Results for crystals of space group P6_3mc that contain sulfur: minimum direct gaps

Using GPAW at the GLLB-SC level, the minimum direct gaps were computed for 6 crystals of space group P6_3mc that contain sulfur, and the table below reports them. The geometries entering the workflow had already been relaxed using PBE+D3(BJ), not the method of the property calculations. The mean atomic mass is not a calculated result. It follows directly from the chemical formula.

| crystal | mean atomic mass (u) | minimum direct gap (eV) |
|---|---|---|
| GaS | 51 | 2.709 |
| SnS2 | 61 | 2.426 |
| HfS2 | 81 | 2.910 |
| PtS2 | 86 | 1.340 |
| WSeS | 98 | 2.045 |
| WTeS | 114 | 1.760 |

Looking at the minimum direct gap column, HfS2 stands at the top with 2.910 eV, whereas PtS2, at 1.340 eV, has the smallest minimum direct gap of the table. In general, a larger minimum direct gap goes along with a lower mean atomic mass in these crystals, with some exceptions. One exception is HfS2 compared with GaS. Although the minimum direct gap of HfS2 is larger, at 2.910 eV against 2.709 eV, its mean atomic mass of 81 u is higher than the 51 u of GaS.